The change in volume per atom, substitution energy and distance to the site's neighbours given below were computed for 10 point defects in crystals that contain gallium at the PBEsol level, with VASP 6.6.1 used for all runs.

<table>
<tr><th>crystal</th><th>crystal structure</th><th>defect</th><th>change in volume (%)</th><th>substitution energy (eV)</th><th>mean distance to neighbours (Å)</th></tr>
<tr><td>GaIn2N3</td><td>P6_3mc</td><td>S-doped, cell of 36 atoms</td><td>3.263</td><td>0.61</td><td>2.422</td></tr>
<tr><td>Ga2BiSe4</td><td>P4/nnc</td><td>Al-doped, cell of 28 atoms</td><td>0.016</td><td>−0.67</td><td>2.417</td></tr>
<tr><td>AlGaO3</td><td>R3</td><td>Zn-doped, cell of 40 atoms</td><td>−0.030</td><td>5.86</td><td>2.160</td></tr>
<tr><td>Ga2AsP</td><td>P-4m2</td><td>Si-doped, cell of 32 atoms</td><td>0.549</td><td>1.42</td><td>2.379</td></tr>
<tr><td>Hf2GaSb3</td><td>P-4m2</td><td>Hg-doped, cell of 24 atoms</td><td>1.365</td><td>0.85</td><td>2.924</td></tr>
<tr><td>GaAl3N4</td><td>Pm</td><td>Si-doped, cell of 32 atoms</td><td>0.484</td><td>2.70</td><td>1.789</td></tr>
<tr><td>Ga6As5P</td><td>P3m1</td><td>In-doped, cell of 36 atoms</td><td>1.238</td><td>0.25</td><td>2.564</td></tr>
<tr><td>GaAlN2</td><td>R3m</td><td>Mg-doped, cell of 28 atoms</td><td>1.578</td><td>3.14</td><td>2.052</td></tr>
<tr><td>GaIn3P4</td><td>Amm2</td><td>Se-doped, +2.25% biaxial strain in the (001) plane, cell of 32 atoms</td><td>1.129</td><td>0.05</td><td>2.686</td></tr>
<tr><td>CaGaAgSb2</td><td>P3m1</td><td>Lu-doped, cell of 30 atoms</td><td>−1.218</td><td>0.16</td><td>3.408</td></tr>
</table>

A higher substitution energy mostly goes together with a smaller distance to the site's neighbours in this table. A counterexample is given by Hg-doped Hf2GaSb3 and Al-doped Ga2BiSe4. Although Hg-doped Hf2GaSb3 has the higher substitution energy (0.85 eV against −0.67 eV), a larger distance to the site's neighbours is obtained for it (2.924 Å against 2.417 Å). A further exception is found for Zn-doped AlGaO3 and Si-doped GaAl3N4: Zn-doped AlGaO3 has the higher substitution energy of the two (5.86 eV against 2.70 eV), yet its distance to the site's neighbours is larger (2.160 Å against 1.789 Å). The 3 crystals that contain aluminium have a mean substitution energy of 3.90 eV. For the remaining crystals it is 0.38 eV. The highest substitution energy in the table is found for Zn-doped AlGaO3 (5.86 eV), and the lowest substitution energy for Al-doped Ga2BiSe4 (−0.67 eV).

The defects are neutral, and their energies refer to atoms exchanged with the pure elements.